### Computed defect formation energy and outward shift of the neighbours of point defects in crystals that contain sulfur

Calculations with r2SCAN+D3(BJ) in the unnamed code supplied the defect formation energy and outward shift of the neighbours shown for the 16 point defects in crystals that contain sulfur in this table.

```
crystal      crystal structure                                                                 defect  defect formation energy (eV)  mean outward shift of neighbours (Å)
Ti2Sn3Se4S6               P3m1                              S vacancy (site 2 of 6), cell of 44 atoms                          2.24                                  0.38
ZrSeS                     P3m1                              S vacancy (site 1 of 3), cell of 35 atoms                          4.27                                  0.07
Mo4Te3S5                  P3m1                              S vacancy (site 4 of 5), cell of 35 atoms                          3.69                                  0.04
NbSeS                       Pm                       Se-on-S antisite (site 2 of 2), cell of 36 atoms                          0.46                                  0.03
Zr2TiSe4S2                P3m1                             Se vacancy (site 1 of 4), cell of 35 atoms                          3.72                                  0.02
Al3Ga5Se4S4               P3m1                      Al-on-Ga antisite (site 2 of 5), cell of 48 atoms                         −0.32                                  0.00
WMoS4                       Pm                                     W-on-Mo antisite, cell of 36 atoms                          0.21                                  0.00
W2Se3S                    P3m1                             W vacancy (next to 6 Se), cell of 23 atoms                          5.10                                 −0.01
Mo4TeSe4S3                  Pm                              S vacancy (site 3 of 3), cell of 23 atoms                          3.67                                 −0.03
WS2                   P6_3/mmc  S vacancy, +2.4% biaxial strain in the (0001) plane, cell of 23 atoms                          2.38                                 −0.04
Mo4Te3Se4S                P3m1                      Se-on-Te antisite (site 1 of 3), cell of 48 atoms                         −0.81                                 −0.04
WSeS                     P-6m2                              S vacancy (site 1 of 2), cell of 47 atoms                          3.78                                 −0.05
AlGa7Se5S3                P3m1                       S-on-Se antisite (site 5 of 5), cell of 48 atoms                         −0.33                                 −0.05
PtTeS                    P-3m1                            Pt vacancy (next to 6 Te), cell of 23 atoms                          1.68                                 −0.10
Nb2Sn2SeS7                P3m1                       S-on-Sn antisite (site 2 of 2), cell of 36 atoms                          2.98                                 −0.11
NbW2MoS8                  Pmm2              Nb-on-S antisite (next to 2 Mo and 1 W), cell of 24 atoms                          2.91                                 −0.15
```

No consistent pattern links the outward shift of the neighbours to the defect formation energy among these crystals. Of the crystals in the table, the S vacancy in Ti2Sn3Se4S6 has the largest outward shift of the neighbours, at 0.38 Å, and the Nb-on-S antisite in NbW2MoS8 has the smallest, at −0.15 Å. Defects here carry no charge, and their energies are taken relative to the pure elements with which atoms are exchanged.